**Calculated electron affinity and minimum direct gap of single layers**

This entry collects calculated values of the electron affinity and minimum direct gap for 11 single layers. All calculations were carried out in GPAW at the PBE0@PBE level. Relaxation of the crystal structures had been carried out beforehand with r2SCAN+D3(BJ).

| crystal | electron affinity (eV) | minimum direct gap (eV) |
|---|---|---|
| AlCl3 | 1.4 | 7.88 |
| AuBr | 2.6 | 3.67 |
| AlSe | 2.9 | 4.03 |
| ZnCdBr2Cl2 | 2.9 | 5.62 |
| As2Se3 | 3.0 | 3.52 |
| GaSe | 3.0 | 3.70 |
| InSe | 3.1 | 3.35 |
| CdI2 | 3.2 | 4.34 |
| PbI2 | 3.3 | 4.31 |
| InS | 3.9 | 3.43 |
| PbF4 | 7.2 | 5.83 |

Among the crystals listed, PbF4 has the largest electron affinity, at 7.2 eV, and AlCl3 the smallest, at 1.4 eV. The values of the minimum direct gap and of the electron affinity appear largely unrelated in the present selection.